The maximum atomic spin moment and density of states near the Fermi level reported here for 6 films with (0001) faces are calculated values. They were obtained with SIESTA 5.4.2, using vdW-DF2. The structures used here were obtained from a previous relaxation with PBEsol.

| crystal | crystal structure | film | max. spin moment of an atom (μB) | DOS within 0.2 eV of the Fermi level (states/eV per atom) |
|---|---|---|---|---|
| Fe3Ni2(0001) | R-3m | 4.0 Å | 2.726 | 1.12 |
| Co2Ni3(0001) | – | 10 Å, Co at the surface | 1.726 | 1.36 |
| Co2Ni(0001) | CdI2 type | 18.0 Å | 1.697 | 1.07 |
| Ni(0001) | – | 10 Å, Ni at the surface | 0.656 | 1.95 |
| Ni3Au2(0001) | – | 10 Å, Au at the surface | 0.650 | 1.24 |
| Ni3Cu2(0001) | – | 10 Å, Cu at the surface | 0.636 | 1.21 |

The maximum atomic spin moment ranges from 0.636 μB for Ni3Cu2(0001) to 2.726 μB for Fe3Ni2(0001). A systematic dependence of the density of states near the Fermi level on the maximum atomic spin moment cannot be identified from these data.